**Calculated formation energy and lattice parameter a of crystals of space group I-42m**

This table gives calculated values, not measured ones: the formation energy and lattice parameter a of 12 crystals of space group I-42m, obtained with N12 in VASP.

```json
[
  {"crystal": "CdCu2PbTe4", "formation energy (eV/atom)": -0.12, "a (Å)": 6.28},
  {"crystal": "NaCu2SbS4", "formation energy (eV/atom)": -0.35, "a (Å)": 5.78},
  {"crystal": "AlCd2AgSe4", "formation energy (eV/atom)": -0.52, "a (Å)": 6.03},
  {"crystal": "AlCd2AuSe4", "formation energy (eV/atom)": -0.45, "a (Å)": 5.99},
  {"crystal": "TiCdCu2Te4", "formation energy (eV/atom)": -0.23, "a (Å)": 6.12},
  {"crystal": "Cu2AgSbS4", "formation energy (eV/atom)": -0.15, "a (Å)": 5.54},
  {"crystal": "LiCu2SbS4", "formation energy (eV/atom)": -0.40, "a (Å)": 5.47},
  {"crystal": "LiAlCd2Se4", "formation energy (eV/atom)": -0.74, "a (Å)": 5.99},
  {"crystal": "Cu2HgSbS4", "formation energy (eV/atom)": -0.11, "a (Å)": 5.58},
  {"crystal": "CdCu2SnTe4", "formation energy (eV/atom)": -0.19, "a (Å)": 6.23},
  {"crystal": "Ca2InAgSe4", "formation energy (eV/atom)": -0.95, "a (Å)": 6.35},
  {"crystal": "Mg2InAgSe4", "formation energy (eV/atom)": -0.69, "a (Å)": 6.04}
]
```

Across these crystals, knowing the lattice parameter a tells little about the formation energy. Among the 5 crystals that contain selenium, the mean formation energy is -0.67 eV/atom, against -0.22 eV/atom for all other entries.